The table below lists the lattice parameter a, isotopically pure lattice thermal conductivity at 300 K and maximum zone-centre phonon frequency without LO shift of 7 crystals with the half-Heusler structure, calculated with PET-OMat-S+D3(BJ) in UPET.

```
crystal   a (Å)  lattice thermal conductivity at 300 K, single isotopes (W/(m K))  max. phonon at Γ, no LO shift (cm⁻¹)
TiCoBi   5.9566                                                             32.69                                246.17
TiCoAs   5.5393                                                             32.48                                295.51
TiPdGe   5.8917                                                             29.65                                257.11
TaFeSb   5.8933                                                             27.52                                276.39
LiZnP    5.6399                                                             12.87                                396.94
LiMgP    5.9004                                                             12.44                                359.78
LiCdP    6.0254                                                              6.54                                302.91
```

A higher maximum zone-centre phonon frequency without LO shift mostly goes together with a lower isotopically pure lattice thermal conductivity at 300 K in this table. Exceptions exist, such as LiZnP compared with LiCdP. The maximum zone-centre phonon frequency without LO shift of LiZnP (396.94 cm⁻¹) is higher than that of LiCdP (302.91 cm⁻¹), but its isotopically pure lattice thermal conductivity at 300 K (12.87 W/(m K)) is higher than 6.54 W/(m K). The lowest maximum zone-centre phonon frequency without LO shift is obtained for TiCoBi (246.17 cm⁻¹) and the highest maximum zone-centre phonon frequency without LO shift for LiZnP (396.94 cm⁻¹).